**Crystals of space group R-3m: density of states near the Fermi level and Fermi velocity**

The density of states near the Fermi level and Fermi velocity given here for 14 crystals of space group R-3m are computed values. They come from LDA calculations carried out with GPAW. The mean atomic mass is not a calculated result. It follows directly from the chemical formula.

| crystal | mean atomic mass (u) | DOS within 0.2 eV of the Fermi level (states/eV per atom) | mean Fermi velocity (×10⁵ m/s) |
|---|---|---|---|
| Ti2CN | 30.4 | 0.3 | 6.2 |
| Ca2N | 31.4 | 0.3 | 4.5 |
| NaMoO2 | 37.7 | 0.3 | 6.4 |
| AlCu | 45.3 | 0.3 | 9.5 |
| AlRu | 64.0 | 0.7 | 4.4 |
| MgSn | 71.5 | 0.3 | 12.7 |
| MgHfAs2 | 88.2 | 0.2 | 6.4 |
| AlIr | 109.6 | 0.5 | 7.0 |
| MgHfSb2 | 111.6 | 0.3 | 5.9 |
| TiTa | 114.4 | 1.5 | 4.3 |
| NiPt | 126.9 | 1.5 | 3.3 |
| ZrHf | 134.9 | 1.4 | 5.0 |
| TaTe2 | 145.4 | 0.6 | 5.0 |
| FeW3 | 151.8 | 0.8 | 4.5 |

The Fermi velocity of MgSn is the highest in this set, at 12.7 ×10⁵ m/s. At the other end, NiPt has a Fermi velocity of 3.3 ×10⁵ m/s. Density of states near the Fermi level and Fermi velocity tend to move in opposite directions. Where the density of states near the Fermi level is higher, the Fermi velocity is usually lower. Compare MgSn with MgHfAs2. The density of states near the Fermi level is 0.3 states/eV per atom for MgSn and 0.2 states/eV per atom for MgHfAs2. The Fermi velocity, however, is 12.7 ×10⁵ m/s for MgSn and 6.4 ×10⁵ m/s for MgHfAs2, so that of MgSn is higher. The 3 crystals that contain magnesium have a mean Fermi velocity of 8.3 ×10⁵ m/s. For the others, the mean is 5.5 ×10⁵ m/s.